Listed below are 15 crystals of the CdI2 type with their lattice parameter c and Fermi velocity, all calculated in VASP 6.6.1 with PBE.

```
crystal	c (Å)	mean Fermi velocity (×10⁵ m/s)
TiW2	2.775	3.649
TaW2	2.794	7.205
V2N	4.427	3.906
Nb2N	4.848	6.068
Ta2N	4.881	6.488
Ag2O	4.980	3.498
NiTe2	5.332	5.544
RhTe2	5.489	5.898
Co2Cu	6.214	3.869
Ni2Rh	6.230	2.832
LiCu2	6.419	9.322
Cu2Au	6.429	10.651
RhIr2	6.684	5.991
PdPt2	6.878	3.355
LiAg2	6.884	10.956
```

In this table, the Fermi velocity and the lattice parameter c show no clear relation. A mean lattice parameter c of 6.354 Å holds for the 3 crystals that contain copper, and one of 5.184 Å for the others. At 6.884 Å, the lattice parameter c of LiAg2 is the largest in the table. That of TiW2, at 2.775 Å, is the smallest.